## Band gap and net spin moment per atom in a set of crystals that contain titanium

To get a feel for how such data can be read, we start from a table of 10 crystals that contain titanium. Their band gap and net spin moment per atom were calculated with HSE06 in VASP 6.6.1. The structures used here were not relaxed with the same method but had been relaxed beforehand with r2SCAN.

| crystal | structure | band gap (eV) | net moment per atom (μB) |
|---|---|---|---|
| TiMnO3 | R-3 | 3.38 | 0.0 |
| LaTi2AlO6 | Pmn2_1 | 2.34 | 0.2 |
| HfTiV2O8 | Pm | 2.21 | 0.2 |
| TiVO4 | Pmc2_1 | 2.14 | 0.2 |
| TiV2RuO6 | R3 | 1.74 | 0.4 |
| HfTiTaRuO8 | P-1 | 1.50 | 0.1 |
| TiNbV2O8 | P2/m | 0.00 | 0.2 |
| Ti3CrN4 | P4/mmm | 0.00 | 0.3 |
| TiZnCu2Se2S2 | Ama2 | 0.00 | 0.0 |
| TiTaO4 | Cmmm | 0.00 | 0.2 |

It is worth checking whether the band gap and the net spin moment per atom are related, but in this table there is no clear connection between them.